Here I collect 16 selenium vacancies together with their gap between filled and empty levels and maximum shift of a host atom. All values come from my own PBE+D3(BJ) calculations in GPAW 26.7.0.

| crystal | crystal structure | defect | gap between filled and empty levels (eV) | max. shift of a host atom (Å) |
|---|---|---|---|---|
| HfSeS | P3m1 | Se vacancy, cell of 26 atoms | 0.00 | 0.3 |
| TiSnSeS3 | P3m1 | Se vacancy, cell of 23 atoms | 0.00 | 0.6 |
| HfSe2 | CdI2 type | Se vacancy, +1.5% biaxial strain in the (0001) plane, cell of 26 atoms | 0.00 | 0.3 |
| SnSe2 | CdI2 type | Se vacancy, cell of 26 atoms | 0.00 | 0.2 |
| Bi4Se3 | R-3m | Se vacancy (3-fold site), cell of 27 atoms | 0.03 | 0.2 |
| Mo2TeSe3 | Pmm2 | Se vacancy (site 3 of 3), cell of 23 atoms | 0.07 | 0.1 |
| ZrSnSeS3 | P3m1 | Se vacancy, cell of 23 atoms | 0.20 | 0.6 |
| Ga8Te4Se3S | P3m1 | Se vacancy (site 1 of 3), cell of 47 atoms | 0.20 | 0.9 |
| GaSe | P-6m2 | Se vacancy (site 1 of 2), cell of 31 atoms | 0.23 | 0.2 |
| WMoSe4 | P-6m2 | Se vacancy (next to 3 Mo), −1.2% biaxial strain in the (0001) plane, cell of 23 atoms | 0.28 | 0.1 |
| GaIn3Se4 | P3m1 | Se vacancy (site 2 of 4), cell of 31 atoms | 0.38 | 0.3 |
| YGaSe3 | P3m1 | Se vacancy (next to 3 Ga), cell of 34 atoms | 0.43 | 0.7 |
| Ga2SeS | P-6m2 | Se vacancy, cell of 31 atoms | 0.46 | 0.3 |
| WSe2 | P6_3/mmc | Se vacancy, cell of 23 atoms | 0.52 | 0.1 |
| Ga4Se3S | P3m1 | Se vacancy (site 2 of 3), −2.4% biaxial strain in the (0001) plane, cell of 31 atoms | 0.54 | 0.3 |
| GaInSeS | P-6m2 | Se vacancy, cell of 31 atoms | 0.65 | 0.3 |

In this set, the maximum shift of a host atom and the gap between filled and empty levels appear to vary independently of each other. The mean gap between filled and empty levels is 0.41 eV for the 7 crystals that contain gallium and 0.12 eV for all others.